This covers 10 crystals of space group I4mm. For each one the table gives mean nearest-neighbour distance, c-axis product of resistivity and mean free path and formation energy, calculated with r2SCAN in the unnamed code.

```
crystal   mean nearest-neighbour distance (Å)  c-axis product of resistivity and mean free path (×10⁻¹⁶ Ω m²)  formation energy (eV/atom)
HfNbVN3                                 2.107                                                           388.0                     -1.3899
ZrHfSiN3                                2.005                                                           102.4                     -1.1438
ZrHfAlN3                                2.105                                                            93.8                     -1.5868
LiLaSi3                                 2.630                                                            70.7                     -0.3373
NbMo2CN2                                2.087                                                            50.0                     -0.4137
BaGa3Cu                                 2.722                                                            21.7                     -0.3895
LaGa3Pt                                 2.636                                                            18.2                     -0.9185
SrGa3Pt                                 2.667                                                            17.8                     -0.7402
SrZn3Ga                                 2.721                                                            13.0                     -0.3304
TiAlCu                                  2.594                                                            10.0                     -0.3178
```

Crystals with a higher formation energy mostly have a smaller c-axis product of resistivity and mean free path. It's a tendency, not a rule. Compare LiLaSi3 with LaGa3Pt. LiLaSi3 has a higher formation energy (-0.3373 eV/atom against -0.9185 eV/atom). Its c-axis product of resistivity and mean free path, though, is larger: 70.7 ×10⁻¹⁶ Ω m² against 18.2 ×10⁻¹⁶ Ω m².